## Computed density of states near the Fermi level, degree of spin polarisation near the Fermi level and net spin moment per atom across crystals that contain tin

This table collects calculated density of states near the Fermi level, degree of spin polarisation near the Fermi level and net spin moment per atom for 10 crystals that contain tin, obtained with PBE in CP2K 2026.2.

```
crystal	structure	DOS within 0.2 eV of the Fermi level (states/eV per atom)	degree of spin polarisation (%)	net moment per atom (μB)
Sr2RuSnO6	I4/m	0.4	98	0.200
Ti3Sn	Fm-3m	0.9	31	0.421
NbFeSn2O6	P4/mmm	0.2	44	0.438
FeCu2SnS4	I-42m	0.3	54	0.487
Mn3Al3IrSn	P-6m2	0.8	38	0.776
MnAlPtSn	F-43m	0.4	22	0.991
FeRu2Sn	Heusler	0.6	59	1.042
Mn6GaSn	P-6m2	1.0	13	1.413
Mn6InSn	P-6m2	1.0	15	1.450
Mn6AlSn	P-6m2	1.0	21	1.463
```

Most crystals with a higher degree of spin polarisation near the Fermi level show a lower density of states near the Fermi level, although the pattern is not strict. Compare Sr2RuSnO6 and NbFeSn2O6: the degree of spin polarisation near the Fermi level is 98 % for Sr2RuSnO6 and 44 % for NbFeSn2O6, yet the density of states near the Fermi level of Sr2RuSnO6, 0.4 states/eV per atom, is higher than that of NbFeSn2O6, 0.2 states/eV per atom. The series Mn6AlSn 21 %, Mn6GaSn 13 %, Mn6InSn 15 % changes only one element, down its group, yet the degree of spin polarisation near the Fermi level goes up at some steps and down at others. The highest degree of spin polarisation near the Fermi level in the table belongs to Sr2RuSnO6 (98 %), the lowest to Mn6GaSn (13 %). A mean degree of spin polarisation near the Fermi level of 22 % holds for the 5 crystals that contain manganese, and a mean of 57 % for all others.